Elastic constant C44 and maximum zone-centre phonon frequency without LO shift of crystals of space group R3m that contain nitrogen

Below are the elastic constant C44 and maximum zone-centre phonon frequency without LO shift of 7 crystals of space group R3m that contain nitrogen. We calculated them with PET-OMAD-S, using UPET 0.3.1.

| crystal | C44 (GPa) | max. phonon at Γ, no LO shift (cm⁻¹) |
|---|---|---|
| Al5As2P2N | 34.1 | 683.37 |
| YSc2InN4 | 97.6 | 622.96 |
| Ga7As3N4 | 47.3 | 607.57 |
| Zr2Nb2VN5 | 178.4 | 579.03 |
| ZnSnAsN | 27.3 | 450.41 |
| CdSnAsN | 13.9 | 404.99 |
| HgSnAsN | 4.0 | 377.71 |

- The highest maximum zone-centre phonon frequency without LO shift belongs to Al5As2P2N, with 683.37 cm⁻¹. The lowest maximum zone-centre phonon frequency without LO shift belongs to HgSnAsN, with 377.71 cm⁻¹.
- On the whole, a crystal with a higher elastic constant C44 also has a higher maximum zone-centre phonon frequency without LO shift. This is a tendency, not a law.
- Zr2Nb2VN5 and Al5As2P2N break the pattern. With 178.4 GPa against 34.1 GPa, Zr2Nb2VN5 has the higher elastic constant C44. Its maximum zone-centre phonon frequency without LO shift of 579.03 cm⁻¹ is lower than the 683.37 cm⁻¹ of Al5As2P2N.
- Down one group of the periodic table the maximum zone-centre phonon frequency without LO shift falls step by step: ZnSnAsN 450.41 cm⁻¹, CdSnAsN 404.99 cm⁻¹, HgSnAsN 377.71 cm⁻¹.
- Take the averages. The 3 crystals that contain tin come to 411.04 cm⁻¹ in maximum zone-centre phonon frequency without LO shift, and the rest to 623.23 cm⁻¹.